Computed values of lattice parameter b, minimum direct gap and lattice parameter c for crystals of space group C222_1 that contain oxygen

VASP 6.6.1 calculations at the r2SCAN level were carried out for 8 crystals of space group C222_1 that contain oxygen, and the resulting lattice parameter b, minimum direct gap and lattice parameter c are tabulated below.

```
crystal,b (Å),minimum direct gap (eV),c (Å)
SnO2,9.856,2.80,9.689
GeO2,9.032,4.17,8.585
Na2ZnSiO4,7.566,4.04,7.114
Na2CdSiO4,8.187,3.10,7.063
Na2HgSiO4,8.361,2.14,7.057
Na2MgSiO4,7.648,4.46,7.035
AlPO4,7.112,6.32,6.998
CO2,7.163,7.76,6.788
```

- The lattice parameter c is mostly larger where the lattice parameter b is larger.
- This tendency is not followed by Na2HgSiO4 and Na2ZnSiO4. Although Na2HgSiO4 has the larger lattice parameter b (8.361 Å against 7.566 Å), its lattice parameter c is smaller (7.057 Å against 7.114 Å).
- For the 4 crystals that contain sodium, the lattice parameter c averages 7.067 Å, whereas the remaining crystals average 8.015 Å.
- Along Na2ZnSiO4 7.114 Å, Na2CdSiO4 7.063 Å, Na2HgSiO4 7.057 Å, where only one element changes down a group of the periodic table, the lattice parameter c decreases steadily.